The table gives maximum shift of a host atom and outward shift of the neighbours for 7 point defects in crystals that contain silicon, calculated with RPBE in VASP 6.6.1.

\begin{tabular}{lrrrr}
\hline
crystal & crystal structure & defect & max. shift of a host atom (Å) & mean outward shift of neighbours (Å) \\
\hline
WSi2 & I4/mmm & Si vacancy, −3.6\% biaxial strain in the (001) plane, cell of 26 atoms & 0.146 & -0.03 \\
SiGe & P3m1 & Ge vacancy (site 4 of 4), cell of 31 atoms & 0.317 & -0.08 \\
SiGe5 & R3 & Ge vacancy (site 6 of 6), cell of 23 atoms & 0.323 & -0.30 \\
Si2Ge & P3m1 & Ge vacancy (next to 4 Ge), cell of 47 atoms & 0.354 & -0.26 \\
SiGe7 & P3m1 & Ge vacancy (site 4 of 7), cell of 31 atoms & 0.360 & -0.15 \\
Li2Si & R-3m & Si-on-Li antisite (11-fold site), cell of 24 atoms & 0.423 & -0.02 \\
Si5Ge6Sn & Pmm2 & Si vacancy (site 1 of 3), cell of 23 atoms & 0.541 & -0.22 \\
\hline
\end{tabular}

The outward shift of the neighbours and the maximum shift of a host atom appear unrelated across this table. The Si-on-Li antisite in Li2Si has the largest outward shift of the neighbours in the table, at -0.02 Å, and the Ge vacancy in SiGe5 the smallest, at -0.30 Å.